**Calculated density, volume per atom and formation energy for crystals of space group Pm**

The table covers 18 crystals of space group Pm. Its columns give the density, volume per atom and formation energy, computed with PBE in SIESTA. Bear in mind that the mean atomic mass is not a computed value. The formula fixes it.

\begin{tabular}{lrrrr}
\hline
crystal & density (g/cm³) & volume per atom (Å³) & mean atomic mass (u) & formation energy (eV/atom) \\
\hline
Si5GeP8 & 2.62 & 20.829 & 33 & 0.04 \\
Ti7NiSi8 & 4.37 & 14.696 & 39 & -0.65 \\
ZrHfTi2O8 & 3.63 & 18.795 & 41 & -3.20 \\
CaZn2CdO4 & 5.06 & 14.251 & 43 & -1.71 \\
LuYSc2O6 & 5.50 & 13.591 & 45 & -3.68 \\
MgZnCd2O4 & 5.38 & 14.611 & 47 & -1.52 \\
Si5Sn2C & 3.85 & 21.010 & 49 & 0.34 \\
MgCu3SeS3 & 3.99 & 20.292 & 49 & -0.36 \\
La2LuYO6 & 7.03 & 15.063 & 64 & -3.59 \\
Si5Sn2Pb & 4.55 & 26.683 & 73 & 0.21 \\
Ni4CuAgSb2 & 9.19 & 14.675 & 81 & 0.05 \\
Ba2Mg3ZrHfCo2 & 5.40 & 25.122 & 82 & 0.12 \\
NiPd2PtSi2Ge2 & 9.03 & 15.354 & 84 & -0.44 \\
In8Sb3N5 & 5.78 & 24.311 & 85 & 0.18 \\
Zn3Ag5 & 9.22 & 16.549 & 92 & -0.04 \\
Cu4AgIr & 11.49 & 13.348 & 92 & 0.12 \\
Pt3IrSi2Ge2 & 12.71 & 15.986 & 122 & -0.55 \\
HgPb3SeS3 & 6.43 & 32.196 & 125 & -0.51 \\
\hline
\end{tabular}

On the whole, a crystal with a higher density also has a higher mean atomic mass. This is a tendency, not a law. Compare LuYSc2O6 and Si5Sn2Pb. LuYSc2O6 has the higher density, 5.50 g/cm³ against 4.55 g/cm³. But its mean atomic mass, 45 u, is lower than the 73 u of Si5Sn2Pb. Why is Si5Sn2Pb less dense than LuYSc2O6, despite heavier atoms? Each atom takes up 26.683 Å³, against 13.591 Å³. The extra room outweighs the extra mass. Density is mass per atom divided by volume per atom. CaZn2CdO4 and Si5Sn2C also break the pattern. CaZn2CdO4 has the higher density, at 5.06 g/cm³ against 3.85 g/cm³. Yet its mean atomic mass is lower: 43 u against 49 u. Si5Sn2C has the heavier atoms, yet it is the less dense of the two. The reason is space. Its volume per atom is 21.010 Å³, against 14.251 Å³ for CaZn2CdO4. Density is mean atomic mass over volume per atom, so this settles it. Split the table in two. The 3 crystals that contain silver have a mean density of 9.97 g/cm³. The others have a mean of 5.69 g/cm³. A near match in density (5.50 g/cm³ for LuYSc2O6, 5.40 g/cm³ for Ba2Mg3ZrHfCo2) does not mean a near match in mean atomic mass. Here it is 45 u against 82 u. Pt3IrSi2Ge2 has the highest density in the table, at 12.71 g/cm³. Si5GeP8 has the lowest density, at 2.62 g/cm³.